## Crystals that contain thallium: calculated formation energy, volume per atom and density

Calculations with PBE in VASP supply the formation energy, volume per atom and density of the 8 crystals that contain thallium gathered in the following table. Mean atomic masses are taken from the formula rather than from the calculations.

| crystal | structure | formation energy (eV/atom) | mean atomic mass (u) | volume per atom (Å³) | density (g/cm³) |
|---|---|---|---|---|---|
| InTl4AgH8 | Cmmm | 0.429 | 74.88 | 19.199 | 6.48 |
| TlCo3N | Pm-3m | 0.167 | 79.04 | 11.734 | 11.19 |
| AlTlAsP | Pmm2 | -0.159 | 84.31 | 25.765 | 5.43 |
| Al2Tl | CdI2 type | 0.262 | 86.11 | 22.027 | 6.49 |
| CsTlCl3 | cubic perovskite | -1.324 | 88.73 | 34.969 | 4.21 |
| Tl2CuPb2O6 | I4/mmm | -0.738 | 89.34 | 15.538 | 9.55 |
| Na4Tl3Cd | P-4m2 | -0.130 | 102.19 | 27.313 | 6.21 |
| Cs2TlBiI6 | Fm-3m | -1.073 | 144.06 | 53.142 | 4.50 |

The formation energy ranges from -1.324 eV/atom for CsTlCl3 to 0.429 eV/atom for InTl4AgH8. Broadly, the formation energy and the mean atomic mass move in opposite directions, with some exceptions. An exception appears with Na4Tl3Cd and CsTlCl3. Although Na4Tl3Cd has the higher formation energy (-0.130 eV/atom against -1.324 eV/atom), its mean atomic mass of 102.19 u is higher than the 88.73 u of CsTlCl3. PBE usually gives volumes slightly larger than measured, and so densities slightly too low.